The maximum atomic spin moment and gap between filled and empty levels in this table were calculated for 9 point defects in crystals that contain sulfur with PBEsol+D3(BJ). The calculations were run in SIESTA 5.4.2. Structural relaxation had been done earlier, with r2SCAN.

| crystal | crystal structure | defect | max. spin moment of an atom (μB) | gap between filled and empty levels (eV) |
|---|---|---|---|---|
| Na6AsPS8 | P-4 | As-on-S antisite (next to 1 P), cell of 32 atoms | 0.59 | 0.04 |
| Lu4S5O | C2 | 20% As | 0.52 | 0.00 |
| Cd5Se2S3 | R3m | Cd-on-Se antisite (site 1 of 2), cell of 30 atoms | 0.00 | 0.00 |
| Hg6Te3Se2S | P3m1 | Se vacancy (site 2 of 2), cell of 35 atoms | 0.00 | 0.00 |
| Mg2Cd3Se4S | Imm2 | As-doped, cell of 30 atoms | 0.55 | 0.04 |
| GeS2 | Fdd2 | Br-doped, cell of 36 atoms | 0.34 | 0.42 |
| CuCSN | R3m | 6.25% Cd | 0.44 | 0.29 |
| Mg2SeS | R3m | Sb-doped, cell of 28 atoms | 0.52 | 0.36 |
| Na2H6SeSO10 | P1 | Pb-doped, cell of 40 atoms | 0.37 | 0.85 |

No clear connection between the gap between filled and empty levels and the maximum atomic spin moment can be seen among these crystals.